Calculated band gap and formation energy of crystals of four elements

The table below summarises the band gap and formation energy of 16 crystals of four elements. All values were obtained from PBE calculations performed in ABINIT.

| crystal | structure | band gap (eV) | formation energy (eV/atom) |
|---|---|---|---|
| ScInSnC2 | P-4m2 | 0.0 | 0.75 |
| GaInSbAs3 | P3m1 | 0.0 | -0.02 |
| AlInSbAs | P3m1 | 0.0 | -0.17 |
| AlCoCuIr | F-43m | 0.0 | -0.26 |
| AlGaIn2P4 | R3m | 0.8 | -0.35 |
| Al2InP2N | I-4m2 | 0.3 | -0.45 |
| ZrHfTi2Si4 | Pm | 0.0 | -0.80 |
| Rb2InAuI6 | Fm-3m | 0.0 | -0.89 |
| YSc2InN4 | P2/m | 0.8 | -1.27 |
| YSc2InN4 | P4mm | 0.5 | -1.27 |
| Cs4BiSbCl12 | P-3m1 | 0.3 | -1.44 |
| Cs4NbBiCl12 | P-3m1 | 0.9 | -1.64 |
| K3Cr2AgO8 | P-3m1 | 2.4 | -1.80 |
| HfTiPb2O6 | I4/m | 2.3 | -2.38 |
| Na2TaNbO6 | P4mm | 1.7 | -2.55 |
| Rb2ScInF6 | Fm-3m | 3.9 | -3.03 |

Of the crystals considered, ScInSnC2 has the highest formation energy, at 0.75 eV/atom, whereas Rb2ScInF6 has the lowest, at -3.03 eV/atom. In broad terms, the band gap tends to be smaller where the formation energy is higher. One exception is AlGaIn2P4 relative to Rb2InAuI6. The formation energy is -0.35 eV/atom for AlGaIn2P4 and -0.89 eV/atom for Rb2InAuI6, but the band gap of AlGaIn2P4, 0.8 eV, is larger than the 0.0 eV of Rb2InAuI6.